Below are the volume per atom and density of 17 crystals that contain praseodymium, as calculated using PBE in VASP 6.6.1. Mean atomic mass is included for reference. It is set by the formula and is not a calculated quantity.

```
crystal,structure,mean atomic mass (u),volume per atom (Å³),density (g/cm³)
PrScO3,Pnma,46.8,13.38,5.8
PrRh3H,Pm-3m,90.1,14.42,10.4
PrRh3H,P6/mmm,90.1,15.28,9.8
PrO,rock salt,78.5,15.71,8.3
PrMgH,P4/mmm,55.4,17.84,5.2
PrAlF,P4/nmm,62.3,18.82,5.5
PrAl3Mo2,P222_1,69.0,18.88,6.1
PrSi3,Cu3Au type,56.3,19.51,4.8
Pr2B,P4/nmm,97.5,24.34,6.7
Pr3Mo,P4/mmm,129.7,28.84,7.5
PrYSe3,cubic perovskite,93.3,31.50,4.9
PrInBr4,R-3m,95.9,36.63,4.3
Pr4Hg,Im-3m,152.8,38.77,6.5
SrPrI,P-6m2,118.5,41.22,4.8
Pr4Hg,R-3m,152.8,45.87,5.5
RbPrSn,Pmmm,115.0,46.40,4.1
Cs3Pr,Cu3Au type,134.9,76.14,2.9
```

Crystals whose mean atomic mass is higher mostly show a larger volume per atom as well. PrRh3H (Pm-3m) and PrSi3 are an exception: the mean atomic mass of PrRh3H (Pm-3m) is higher (90.1 u against 56.3 u), but its volume per atom of 14.42 Å³ is smaller than that of PrSi3 (19.51 Å³).